The table below lists the density of states near the Fermi level and volume per atom of 11 crystals of space group P4mm that contain tin, all calculated with PBEsol in GPAW.

```
crystal      DOS within 0.2 eV of the Fermi level (states/eV per atom)  volume per atom (Å³)
CuAu2Sn                                                          0.277                17.402
Mn3Co3Sn2                                                        1.134                13.136
Mn3GaCo3Sn                                                       1.038                12.386
MnCr3GaSn                                                        0.851                12.876
InCuSn                                                           0.412                20.252
Ti2Ga2GeSn                                                       0.643                17.627
KSnO3                                                            0.958                16.445
BaSn2AsP                                                         0.504                33.404
HgSn2Pb2Te5                                                      0.311                30.253
In4Au3Sn                                                         0.354                21.700
Mn3Ir3Sn2                                                        0.876                14.732
```

No crystal in the table exceeds BaSn2AsP in volume per atom (33.404 Å³), and none falls below Mn3GaCo3Sn (12.386 Å³). Crystals with a larger volume per atom mostly have a lower density of states near the Fermi level, although this is a tendency rather than a strict rule.

The tendency does not hold for BaSn2AsP and CuAu2Sn. The volume per atom of BaSn2AsP is larger, 33.404 Å³ against 17.402 Å³, but its density of states near the Fermi level, 0.504 states/eV per atom, is higher than that of CuAu2Sn, 0.277 states/eV per atom. CuAu2Sn (17.402 Å³) and Ti2Ga2GeSn (17.627 Å³) are close in volume per atom, yet they stand well apart in density of states near the Fermi level, at 0.277 states/eV per atom and 0.643 states/eV per atom. A calculation like this cannot show that a crystal can be made, and some of the crystals listed have so far existed only on paper.